For 9 crystals of space group P-43m, we calculated the effective hole mass, minimum direct gap, formation energy and volume per atom with r2SCAN as implemented in the unnamed code.

| crystal | hole mass (mₑ) | minimum direct gap (eV) | formation energy (eV/atom) | volume per atom (Å³) |
|---|---|---|---|---|
| Na3VTe4 | 2.32 | 1.40 | −0.6849 | 53.56 |
| NaSrIn3P4 | 0.28 | 0.64 | −0.4310 | 27.69 |
| Zr4PdPt3Ge4 | 0.39 | 1.08 | −1.0597 | 19.49 |
| Hf4PdPt3Ge4 | 0.33 | 1.01 | −0.9962 | 19.18 |
| Na4Zn4AsP3 | 0.18 | 0.89 | −0.3656 | 19.09 |
| ZnBe3Se4 | 0.38 | 3.17 | −0.8908 | 18.55 |
| Ti4PdPt3Ge4 | 0.65 | 1.05 | −0.9037 | 17.47 |
| Mg4Cu4AsP3 | 0.25 | 0.87 | −0.4347 | 16.64 |
| Be4Se3O | 0.47 | 2.18 | −1.1646 | 14.12 |

- A larger effective hole mass generally goes with a larger minimum direct gap, although not in every case.
- The tendency does not hold for Ti4PdPt3Ge4 and ZnBe3Se4. Although Ti4PdPt3Ge4 has a larger effective hole mass, 0.65 mₑ compared with 0.38 mₑ, its minimum direct gap of 1.05 eV is smaller than the 3.17 eV of ZnBe3Se4.
- Moving one element down its group gives the series Ti4PdPt3Ge4 0.65 mₑ, Zr4PdPt3Ge4 0.39 mₑ, Hf4PdPt3Ge4 0.33 mₑ, and the effective hole mass drops at every step.